Calculated volume per atom and density of states near the Fermi level for crystals of three elements

The table lists the volume per atom and density of states near the Fermi level of 11 crystals of three elements, calculated with PW91 in GPAW.

```
crystal            volume per atom (Å³)  DOS within 0.2 eV of the Fermi level (states/eV per atom)
MnInNi2 (Heusler)                 13.85                                                      0.684
MnNi2Ge (Heusler)                 12.25                                                      0.680
AlNi2W (Heusler)                  12.92                                                      0.667
Mg2MnIn (Heusler)                 19.92                                                      0.654
NbWMo (P3m1)                      16.53                                                      0.502
BaZn2Ga2 (P4/nmm)                 22.64                                                      0.477
KZn2Ga2 (P4/nmm)                  22.06                                                      0.458
ScAuTe2 (R3m)                     33.81                                                      0.432
MnZnBe4 (F-43m)                    9.55                                                      0.329
InAuTe2 (R3m)                     34.48                                                      0.240
ZnBe4Ag (F-43m)                   10.49                                                      0.149
```

In this table, the volume per atom and the density of states near the Fermi level show no clear relation. The density of states near the Fermi level ranges from 0.149 states/eV per atom for ZnBe4Ag to 0.684 states/eV per atom for MnInNi2.